We consider here 18 crystals that contain oxygen, whose formation energy, shear modulus and Debye temperature were computed with MACE-MPA-0 in MACE and are listed in the table that follows.

| crystal | structure | formation energy (eV/atom) | shear modulus (GPa) | elastic Debye temperature (K) |
|---|---|---|---|---|
| MgTiO3 | R3c | −3.0917 | 75.7 | 677.91 |
| K2TaAsO6 | Fm-3m | −2.1022 | 122.6 | 650.17 |
| BaSrTiNbO6 | F-43m | −3.0952 | 89.0 | 549.81 |
| Mg4SnO5 | R-3m | −2.3913 | 55.5 | 527.65 |
| Li3AlGa2O6 | Cm | −2.1939 | 41.0 | 506.48 |
| GaInO3 | R-3 | −1.8354 | 71.7 | 482.58 |
| HfGeO4 | P4/nbm | −2.7337 | 79.0 | 470.46 |
| Ba2ScTaO6 | Amm2 | −3.2758 | 77.5 | 456.39 |
| ThGeO4 | I4_1/amd | −2.9642 | 54.5 | 382.12 |
| BaSrCuO3 | Pmmm | −2.1150 | 46.0 | 371.08 |
| ZrNbPb2O6 | P4/m | −2.3096 | 49.5 | 341.52 |
| ScAgO3 | cubic perovskite | −0.8640 | 29.0 | 340.48 |
| InCuO2 | R-3m | −1.2762 | 32.0 | 316.93 |
| Cd2SnO4 | spinel | −1.3731 | 33.9 | 309.58 |
| MgZn2HgO4 | Pm | −1.5264 | 29.7 | 302.87 |
| BaSrAu4O8 | I-4 | −1.2003 | 35.5 | 269.01 |
| ZrHf2TaO8 | Pmm2 | −3.3912 | 22.2 | 257.77 |
| Sc2TeSeO | P1 | −2.0001 | 22.7 | 256.25 |

Of the crystals in the table, MgTiO3 has the highest Debye temperature, at 677.91 K, and Sc2TeSeO the lowest, at 256.25 K. Taken as a whole, the table shows the Debye temperature increasing with the shear modulus, albeit not in every case. The tendency does not hold for BaSrAu4O8 and ScAgO3. Although the shear modulus of BaSrAu4O8 is higher (35.5 GPa as against 29.0 GPa), its Debye temperature of 269.01 K is lower than the 340.48 K of ScAgO3. Not all of these crystals need be obtainable in practice, and calculations of this sort cannot settle the matter. Some exist only on paper.